**Substitution energy and distance to the site's neighbours of titanium-doped crystals**

Below are calculated substitution energy and distance to the site's neighbours for 7 titanium-doped crystals. Method: PBE+D3(BJ), program: unnamed code.

| crystal | crystal structure | defect | substitution energy (eV) | mean distance to neighbours (Å) |
|---|---|---|---|---|
| HfS2 | CdI2 type | Ti-doped, cell of 27 atoms | 0.98 | 2.4509 |
| HfNbSnS6 | P3m1 | Ti-doped, cell of 36 atoms | 0.84 | 2.4446 |
| Al3Tl3TeSe5 | Cm | Ti-doped, cell of 36 atoms | 0.72 | 2.5997 |
| ZrHf2Te3Se3 | P3m1 | Ti-doped, cell of 36 atoms | 0.57 | 2.6971 |
| NbSbS4 | P-6m2 | Ti-doped, cell of 24 atoms | -0.15 | 2.4785 |
| LuNbSe4 | P-6m2 | Ti-doped, −1% biaxial strain in the (0001) plane, cell of 24 atoms | -0.30 | 2.5957 |
| Bi3SbTe3Se3 | Cm | Ti-doped, cell of 30 atoms | -0.93 | 2.7469 |

Distance to the site's neighbours and substitution energy tend to move in opposite directions here. The crystals with a larger distance to the site's neighbours mostly show a lower substitution energy. Ti-doped Al3Tl3TeSe5 and Ti-doped NbSbS4 go against this. Ti-doped Al3Tl3TeSe5 has the larger distance to the site's neighbours of the two (2.5997 Å against 2.4785 Å), yet its substitution energy is higher: 0.72 eV against -0.15 eV.

For the 3 crystals that contain sulfur, the distance to the site's neighbours averages 2.4580 Å. The others average 2.6599 Å. Look at Ti-doped Al3Tl3TeSe5 and Ti-doped LuNbSe4: distance to the site's neighbours of 2.5997 Å and 2.5957 Å, nearly equal, substitution energy of 0.72 eV and -0.30 eV, clearly not.

All defects here are neutral. Their energies are for atoms exchanged with the pure elements.